## Calculated minimum optical phonon frequency and maximum zone-centre phonon frequency without LO shift of crystals of space group P3m1

This report covers 10 crystals of space group P3m1. For each of them I calculated the minimum optical phonon frequency and maximum zone-centre phonon frequency without LO shift with PBEsol in VASP 6.6.1, and the table gives the values.

| crystal | min. optical phonon at Γ (cm⁻¹) | max. phonon at Γ, no LO shift (cm⁻¹) |
|---|---|---|
| InB3N4 | 111.63 | 1184 |
| Si2GeC | 102.81 | 707 |
| SnC | 65.09 | 647 |
| TiNbC | 189.69 | 633 |
| GaInSbN | 52.10 | 535 |
| ScBiO3 | 98.68 | 523 |
| Si11Ge | 59.51 | 499 |
| Mg6SeS5 | 37.37 | 405 |
| MgZn3Se4 | 39.31 | 317 |
| InAgAu2 | 47.78 | 167 |

TiNbC comes out with the highest minimum optical phonon frequency in the table, 189.69 cm⁻¹, while the lowest minimum optical phonon frequency, 37.37 cm⁻¹, belongs to Mg6SeS5. As far as I can see, the minimum optical phonon frequency tends to follow the maximum zone-centre phonon frequency without LO shift: where the maximum zone-centre phonon frequency without LO shift is higher, the minimum optical phonon frequency is usually higher too. The trend fails for Si2GeC and TiNbC. Si2GeC leads in maximum zone-centre phonon frequency without LO shift, 707 cm⁻¹ to 633 cm⁻¹, and yet its minimum optical phonon frequency of 102.81 cm⁻¹ is lower than the 189.69 cm⁻¹ of TiNbC. The mean minimum optical phonon frequency differs between the two groups, at 119.20 cm⁻¹ for the 3 crystals that contain carbon and 63.77 cm⁻¹ for all others.